Computed minimum direct gaps in crystals that contain caesium

For this exercise I calculated the minimum direct gaps of 8 crystals that contain caesium with AM05, running Quantum ESPRESSO, and collected the results in the table below. I took crystal structures that had already been relaxed with PBE. The formula alone fixes the mean atomic mass, so this column does not depend on the calculations.

| crystal | structure | mean atomic mass (u) | minimum direct gap (eV) |
|---|---|---|---|
| CsPbI3 | cubic perovskite | 144.16 | 1.46 |
| CsPbBr3 | cubic perovskite | 115.96 | 1.76 |
| Cs2InAuBr6 | I4/mmm | 105.70 | 1.42 |
| Cs2InCuBr6 | I4/mmm | 92.36 | 1.00 |
| CsPbCl3 | cubic perovskite | 89.29 | 2.15 |
| CsPbF3 | cubic perovskite | 79.42 | 2.90 |
| CsLiTa2O6 | R3m | 59.77 | 2.91 |
| CsLiSO4 | P6_3 | 33.70 | 5.51 |

In most cases, the crystals whose mean atomic mass is higher are those whose minimum direct gap is smaller. Compare CsPbI3 with Cs2InCuBr6: with mean atomic mass values of 144.16 u and 92.36 u, the mean atomic mass of CsPbI3 is higher. Its minimum direct gap, however, is larger, at 1.46 eV against 1.00 eV. No crystal in the table has a minimum direct gap above that of CsLiSO4 (5.51 eV) or below that of Cs2InCuBr6 (1.00 eV). Take the series CsPbF3 2.90 eV, CsPbCl3 2.15 eV, CsPbBr3 1.76 eV, CsPbI3 1.46 eV. One element goes down its group step by step, and each step lowers the minimum direct gap.